For this exercise we calculated the Young's modulus, transverse speed of sound and elastic constant C33 of 12 crystals of space group R3 that contain oxygen with CHGNet 0.3.0, using the chgnet package, and collected the results in the table.

```
crystal	Young's modulus (GPa)	transverse speed of sound (km/s)	C33 (GPa)
WSi3Pb3O12	22.27	1.2	57.93
ZrFe2PbO6	91.36	2.2	129.12
Hf2FeNiO6	124.16	2.4	147.73
Sc2FeRuO6	93.60	2.6	147.50
Li2NbBiO6	134.68	3.0	165.92
Ti2MnSnO6	107.51	2.8	138.42
Ti2CdNiO6	117.94	2.9	155.65
NaTiAgWO6	95.36	2.4	156.63
Mn2InBiO6	85.11	2.1	107.55
Fe3TeO6	72.11	2.2	113.50
ScFe3O6	136.36	3.3	183.76
Li2NbVO6	111.73	3.3	140.56
```

Compare the Young's modulus with the elastic constant C33: where one is higher, the other is usually higher too. The tendency does not hold for Hf2FeNiO6 and NaTiAgWO6. The Young's modulus of Hf2FeNiO6 is higher, 124.16 GPa against 95.36 GPa, but its elastic constant C33, 147.73 GPa, is lower than that of NaTiAgWO6, 156.63 GPa.

Another case that goes against the trend involves Ti2MnSnO6 and Sc2FeRuO6. Although the Young's modulus of Ti2MnSnO6 (107.51 GPa) is higher than that of Sc2FeRuO6 (93.60 GPa), the elastic constant C33 of Ti2MnSnO6 (138.42 GPa) is lower than that of Sc2FeRuO6 (147.50 GPa). No crystal in the table exceeds ScFe3O6 in Young's modulus (136.36 GPa), and none falls below WSi3Pb3O12 (22.27 GPa).